Lattice parameter c, volume per atom, band gap and density in a set of crystals with the wurtzite structure

The table lists 12 crystals with the wurtzite structure with their lattice parameter c, volume per atom, band gap and density. All values were calculated with AM05 in SIESTA. Band gaps from AM05 are usually smaller than measured ones.

<table>
<tr><th>crystal</th><th>c (Å)</th><th>volume per atom (Å³)</th><th>band gap (eV)</th><th>density (g/cm³)</th></tr>
<tr><td>HgS</td><td>6.794</td><td>26.0</td><td>0.0</td><td>7.4</td></tr>
<tr><td>NbN</td><td>5.991</td><td>12.9</td><td>0.0</td><td>6.9</td></tr>
<tr><td>InN</td><td>5.763</td><td>15.8</td><td>0.0</td><td>6.8</td></tr>
<tr><td>BiSb</td><td>6.738</td><td>41.4</td><td>0.0</td><td>6.6</td></tr>
<tr><td>CdO</td><td>5.660</td><td>16.4</td><td>0.0</td><td>6.5</td></tr>
<tr><td>CuI</td><td>6.990</td><td>27.4</td><td>1.7</td><td>5.8</td></tr>
<tr><td>ZnO</td><td>5.181</td><td>11.8</td><td>1.0</td><td>5.7</td></tr>
<tr><td>CuCl</td><td>6.251</td><td>19.2</td><td>1.1</td><td>4.3</td></tr>
<tr><td>SiGe</td><td>6.478</td><td>21.7</td><td>0.4</td><td>3.9</td></tr>
<tr><td>AlAs</td><td>6.623</td><td>23.3</td><td>1.8</td><td>3.6</td></tr>
<tr><td>BN</td><td>4.211</td><td>5.9</td><td>5.1</td><td>3.5</td></tr>
<tr><td>AlP</td><td>6.373</td><td>20.8</td><td>1.9</td><td>2.3</td></tr>
</table>

Crystals with a larger volume per atom tend to have a larger lattice parameter c as well. The rule is not strict. CdO and NbN break the pattern. With 16.4 Å³ against 12.9 Å³, CdO has the larger volume per atom. Its lattice parameter c of 5.660 Å is smaller than the 5.991 Å of NbN.